## Results for crystals of three elements: maximum atomic spin moment and degree of spin polarisation near the Fermi level

Values of maximum atomic spin moment and degree of spin polarisation near the Fermi level were calculated for 10 crystals of three elements using PBEsol in FLEUR MaX-R8.1 and are tabulated here.

```
crystal	structure	max. spin moment of an atom (μB)	degree of spin polarisation (%)
Co3RuSi4	R3	0.3	38.6
FeCo3B4	Pm	0.8	42.9
Fe4Co4N	I4/mmm	2.4	53.0
FeCo2Pt3	P4/mmm	2.9	59.5
Co2NiCu2	Immm	1.6	59.7
Fe3PtB4	Pm	1.3	63.0
CoCu4Ag3	Pmm2	1.4	64.4
Co2NiPt	Cmmm	1.7	67.2
Eu2TeS	P4/mmm	6.8	94.7
Nd2BiO2	I4/mmm	3.0	97.1
```

As a rule, the maximum atomic spin moment rises as the degree of spin polarisation near the Fermi level rises, although individual crystals deviate. The tendency does not hold for Fe3PtB4 and Fe4Co4N. Although Fe3PtB4 has a higher degree of spin polarisation near the Fermi level (63.0 % against 53.0 %), its maximum atomic spin moment is smaller (1.3 μB against 2.4 μB). A further case concerns CoCu4Ag3 and FeCo2Pt3. Here CoCu4Ag3 has the higher degree of spin polarisation near the Fermi level, 64.4 % against 59.5 % for FeCo2Pt3, and its maximum atomic spin moment (1.4 μB) is still smaller than that of FeCo2Pt3 (2.9 μB). At 6.8 μB, the maximum atomic spin moment of Eu2TeS is the largest in the set. The maximum atomic spin moment of Co3RuSi4, 0.3 μB, is the smallest. Crystals that contain cobalt, 7 in total, average 1.6 μB in maximum atomic spin moment, compared with 3.7 μB for the remaining ones.